For 9 crystals that contain mercury, we calculated the Young's modulus and Debye temperature. The calculations used PET-OMAD-S and were carried out in UPET. Unlike the other columns, the mean atomic mass is not a calculated value. It is read off the formula.

```
crystal,structure,Young's modulus (GPa),mean atomic mass (u),elastic Debye temperature (K)
LaHg2,P6/mmm,66.3,180,166
Hg2TeS,P3m1,23.1,140,111
ZnCdHgSe3,Imm2,49.2,103,189
MgHg2N2,P-3m1,112.2,91,274
Mg2Cd2HgSe4S,Pm,37.9,82,185
Zn4Cd2Hg2P4Br3Cl,Fmm2,39.7,80,191
Zn2CdHgS4,P3m1,60.2,72,245
K2HgO2,I4/mmm,38.1,62,208
Mg3HgS4,P-4m2,45.5,50,253
```

Look down the table, and a pattern appears. A higher Debye temperature generally goes with a lower mean atomic mass. The tendency does not hold for MgHg2N2 and K2HgO2. Of the two, MgHg2N2 has the higher Debye temperature, at 274 K compared with 208 K. But its mean atomic mass of 91 u is higher than the 62 u of K2HgO2.

The mean Debye temperature comes to 237 K for the 3 crystals that contain magnesium. It comes to 185 K for all the others. The Debye temperature spans a range from 111 K for Hg2TeS to 274 K for MgHg2N2.